Crystals that contain carbon: minimum direct gaps

For 7 crystals that contain carbon, the table gives minimum direct gaps as calculated with rSCAN in VASP 6.6.1. All structures come from an earlier relaxation with r2SCAN, a different method. The column of mean atomic mass follows from the formula alone.

```
crystal            minimum direct gap (eV)  mean atomic mass (u)
Ag2CO3 (P2_1/m)                       1.54                 45.96
GeC (zinc blende)                     3.70                 42.32
GeC (wurtzite)                        3.27                 42.32
Si4GeC5 (Imm2)                        1.74                 24.50
K2CO3 (C2/c)                          4.57                 23.03
K2CO3 (P6_3/mmc)                      4.04                 23.03
SiC (P6_3mc)                          3.81                 20.05
```

The mean atomic mass and the minimum direct gap tend to move in opposite directions: a crystal whose mean atomic mass is higher usually has a smaller minimum direct gap. GeC (zinc blende) runs against this: its mean atomic mass is higher than that of Si4GeC5 (42.32 u against 24.50 u), yet its minimum direct gap, 3.70 eV, is larger than the 1.74 eV of Si4GeC5.